# Crystals that contain aluminium and their calculated elastic constant C33, volume per atom, Poisson's ratio and elastic constant C13

The following table presents calculated values of the elastic constant C33, volume per atom, Poisson's ratio and elastic constant C13 for 8 crystals that contain aluminium. The calculations were performed in UPET with PET-OMat-S.

\begin{tabular}{lrrrrr}
\hline
crystal & structure & C33 (GPa) & volume per atom (Å³) & Poisson's ratio & C13 (GPa) \\
\hline
Al3NiCuRu & P3m1 & 286 & 12.96 & 0.4049 & 86.2 \\
Al2Pt & I4/mcm & 309 & 16.39 & 0.3942 & 81.3 \\
NbAl2Ni & I-4m2 & 177 & 14.82 & 0.3464 & 99.7 \\
Ti2Al3Co3 & P-4m2 & 212 & 13.35 & 0.3408 & 114.5 \\
Al2In2AsN5 & R3m & 194 & 13.48 & 0.3276 & 83.2 \\
Al4Co3Ni & R3 & 250 & 12.16 & 0.3081 & 110.5 \\
YAlAs2 & P4/mmm & 140 & 22.65 & 0.2984 & 42.6 \\
Ti2AlW2C3 & P3m1 & 358 & 12.05 & 0.2320 & 122.2 \\
\hline
\end{tabular}

The volume per atom ranges from 12.05 Å³ for Ti2AlW2C3 to 22.65 Å³ for YAlAs2. A tendency can be observed for the volume per atom to be smaller in crystals whose elastic constant C13 is higher, though not without exceptions. NbAl2Ni departs from this tendency: its elastic constant C13 is higher than that of Al3NiCuRu (99.7 GPa against 86.2 GPa), yet its volume per atom is larger (14.82 Å³ against 12.96 Å³).